The entries in the table are the band gaps of 10 crystals that contain tin, computed with r2SCANh in VASP. The atomic positions and cell shapes had already been relaxed with PBE before the present calculations. The mean atomic mass is simply obtained from the formula, whereas the other values come from the calculations.

| crystal | structure | mean atomic mass (u) | band gap (eV) |
|---|---|---|---|
| Si2SnO6 | C2 | 30.10 | 4.81 |
| Ca2TiSnO6 | Amm2 | 34.27 | 3.92 |
| SnSiO4 | Cmmm | 35.13 | 3.42 |
| SrSc2SnO6 | R32 | 39.22 | 2.48 |
| ZnSnO3 | R32 | 46.42 | 2.40 |
| SrSnO3 | I4/mcm | 50.87 | 2.92 |
| HfSn3O8 | C2/m | 55.22 | 3.28 |
| Zn2HgSn3P6 | P-4m2 | 72.78 | 0.81 |
| ZnSnAs2 | I-42d | 83.48 | 0.58 |
| Cs2SnI5Cl | I4mm | 117.16 | 1.21 |

If the crystals are compared in pairs, the one with the larger band gap mostly has the lower mean atomic mass. The trend does not hold for HfSn3O8 and SrSc2SnO6. With 3.28 eV, HfSn3O8 has the larger band gap (against 2.48 eV for SrSc2SnO6), but its mean atomic mass is higher: 55.22 u against 39.22 u. Among the entries, 7 crystals contain oxygen. Their band gap averages 3.32 eV, while the others average 0.87 eV.

These results say nothing about whether all of the crystals can be made. A number of them exist only on paper.